## How crystals with the rock-salt structure compare in volume per atom and Fermi velocity

Calculations with LDA in VASP 6.6.1 supply the volume per atom and Fermi velocity of 6 crystals with the rock-salt structure, which the following table sets side by side.

| crystal | volume per atom (Å³) | mean Fermi velocity (×10⁵ m/s) |
|---|---|---|
| GaSi | 16.830 | 13.6 |
| PdSi | 15.314 | 9.6 |
| LuSe | 20.802 | 9.0 |
| AlSb | 22.814 | 8.8 |
| ZnSe | 17.836 | 5.2 |
| GdSb | 28.645 | 4.9 |

Where the Fermi velocity is higher, the volume per atom tends to be smaller. Compare GaSi with PdSi. The Fermi velocity is higher for GaSi, 13.6 ×10⁵ m/s against 9.6 ×10⁵ m/s, and still the volume per atom of GaSi is larger: 16.830 Å³ against 15.314 Å³.